**A table of density and mean nearest-neighbour distance for crystals that contain palladium**

To get a feel for how such data can be read, we start from a table of 13 crystals that contain palladium. Their density and mean nearest-neighbour distance were calculated with rev-vdW-DF2 in VASP 6.6.1. We should keep in mind that the mean atomic mass is fixed by the formula and is therefore not a calculated result.

```
crystal         structure  density (g/cm³)  mean atomic mass (u)  mean nearest-neighbour distance (Å)
PdWSeS3              P3m1            6.756                    78                                2.433
PdBrCl               P2/c            4.869                    74                                2.390
CoPdSiGe             P4mm            8.167                    67                                2.390
PdIBr                 R3m            6.623                   104                                2.717
PdCl2                R-3m            4.778                    59                                2.514
PdPtTe4              P2/m            9.015                   135                                2.714
ZrPd4Te5Se5          P3m1            7.385                   103                                2.666
ScPdSb       half-Heusler            7.121                    91                                2.745
PdTe2                Pbca            8.173                   121                                2.738
PdS2                 Pbca            4.991                    57                                2.182
CuPd            CsCl type           10.547                    85                                2.590
PdGeO3               C2/m            6.024                    45                                1.847
HfPd4Te5Se5          P3m1            7.782                   109                                2.661
```

As a rule of thumb for this table, a larger mean nearest-neighbour distance mostly comes with a higher mean atomic mass, even if not every pair of crystals follows it. We should not expect the rule to hold for every pair. For ScPdSb and PdPtTe4, the mean nearest-neighbour distance values are 2.745 Å and 2.714 Å, so ScPdSb has the larger one, but the mean atomic mass values are 91 u and 135 u, and the mean atomic mass of ScPdSb is lower. Another case worth looking at is PdCl2, whose mean nearest-neighbour distance of 2.514 Å is larger than the 2.390 Å of PdBrCl, while its mean atomic mass of 59 u is nevertheless lower than the 74 u we find for PdBrCl. If we sort the table by mean nearest-neighbour distance, ScPdSb comes out on top with 2.745 Å, and PdGeO3 sits at the bottom with 1.847 Å.